# The maximum shift of a host atom, outward shift of the neighbours and defect formation energy of point defects in crystals that contain tellurium

For 7 point defects in crystals that contain tellurium we have calculated the maximum shift of a host atom, outward shift of the neighbours and defect formation energy with r2SCAN, using the unnamed code, and the results are collected in the following table.

```
crystal      crystal structure                                                       defect  max. shift of a host atom (Å)  mean outward shift of neighbours (Å)  defect formation energy (eV)
Bi3SbTe6                     –            Bi vacancy (site 3 of 3), sheet, cell of 19 atoms                            2.7                                 0.262                          2.19
Zn2Cd3TeSe4               Imm2  Te-on-Cd antisite (next to 2 Se and 2 Te), cell of 30 atoms                            0.4                                 0.051                          2.68
MoTeSe                       –     Te-on-Se antisite (site 1 of 2), sheet, cell of 36 atoms                            0.1                                 0.025                          0.49
MgAg2GeTe4               I-42m                          Mg-on-Ag antisite, cell of 32 atoms                            0.1                                 0.018                         -1.25
Zn5CdTe6                    Cm                   Te vacancy (site 3 of 6), cell of 23 atoms                            1.3                                -0.024                          3.45
MgGaInTe4                  I-4                          Ga-on-In antisite, cell of 35 atoms                            0.2                                -0.159                          0.18
MgZn6Te2Se5                R3m                   Zn vacancy (site 2 of 6), cell of 41 atoms                            0.2                                -0.222                          2.10
```

- A higher defect formation energy mostly goes together with a larger maximum shift of a host atom in this table, although some crystals depart from this.
- One departure from the rule is found in the Te-on-Cd antisite in Zn2Cd3TeSe4, whose defect formation energy of 2.68 eV is higher than the 2.19 eV of the Bi vacancy in Bi3SbTe6, while its maximum shift of a host atom of 0.4 Å is smaller than the 2.7 Å of the Bi vacancy in Bi3SbTe6.
- It is useful to split the table. The 3 crystals that contain magnesium average 0.2 Å in maximum shift of a host atom, while the others average 1.1 Å.